Here are calculated volume per atom and density for 17 crystals of four elements. The calculations were done with PET-OMAD-S+D3(BJ) in UPET 0.3.1. The mean atomic mass column comes from the chemical formula alone.

```
crystal     structure  volume per atom (Å³)  mean atomic mass (u)  density (g/cm³)
GaInAsP          Pmm2                23.282                 72.61            5.179
Mg3BiAs2P       P-6m2                28.168                 66.10            3.897
Al6SbAs3P2       P31m                22.259                 47.53            3.546
Ir2SbAsS2        P2_1                16.722                107.54           10.679
Na4VInO6           Cm                14.291                 29.48            3.425
ScAl2BiO6       I-42m                 9.822                 40.39            6.828
YSc2InN4         Cmmm                12.028                 43.71            6.034
Al2Ga5InS8       P3m1                20.753                 48.37            3.870
ScInCu2O4        C2/m                12.854                 43.86            5.666
ZrTiN2Cl2        P2/m                15.154                 39.67            4.347
AlIn4Sb3P2        R3m                28.558                 91.35            5.311
Ba2LaTaO6       Fm-3m                16.100                 69.05            7.122
Ga4In4AsP7         Pm                22.304                 64.37            4.792
In6Sb2As3P       P31m                28.724                 99.02            5.724
LaTiTaO6       Pna2_1                12.454                 51.52            6.870
MgCdPI           P3m1                28.784                 73.65            4.249
YAl2InO6          R32                 9.829                 35.37            5.975
```

Volume per atom ranges from 9.822 Å³ for ScAl2BiO6 up to 28.784 Å³ for MgCdPI. On the whole, mean atomic mass rises with volume per atom in this table, with some exceptions. Mg3BiAs2P does not fit the trend. Compared with Ir2SbAsS2, its volume per atom is larger (28.168 Å³ against 16.722 Å³), while its mean atomic mass is lower (66.10 u against 107.54 u). For the crystals that contain phosphorus, 7 in all, the volume per atom averages 26.011 Å³. For the remaining ones it averages 14.001 Å³.